For 10 crystals that contain magnesium, we calculated the densities of states near the Fermi level with PBE+D3(BJ) in GPAW, and the results are collected below. The geometries used here come from an earlier relaxation with PBE. The mean atomic mass is not a calculated result. It follows directly from the chemical formula.

| crystal | structure | mean atomic mass (u) | DOS within 0.2 eV of the Fermi level (states/eV per atom) |
|---|---|---|---|
| Li3Mg2 | C2/m | 13.9 | 0.44 |
| MgGeAsP | R3m | 50.7 | 0.34 |
| MgGeSbP | R3m | 62.4 | 0.58 |
| MgAlAg2 | Heusler | 66.8 | 0.21 |
| MgIn | P4/mmm | 69.6 | 0.41 |
| MgCdSn2Se4 | Cmmm | 86.3 | 0.15 |
| MgCdAg2 | Heusler | 88.1 | 0.27 |
| MgInAg2 | Heusler | 88.7 | 0.21 |
| MgCd3 | Cu3Au type | 90.4 | 0.37 |
| MgIn3 | I4/mmm | 92.2 | 0.43 |

Knowing the mean atomic mass of a crystal in this table tells one little about its density of states near the Fermi level. The density of states near the Fermi level is highest for MgGeSbP and lowest for MgCdSn2Se4, at 0.58 states/eV per atom and 0.15 states/eV per atom respectively.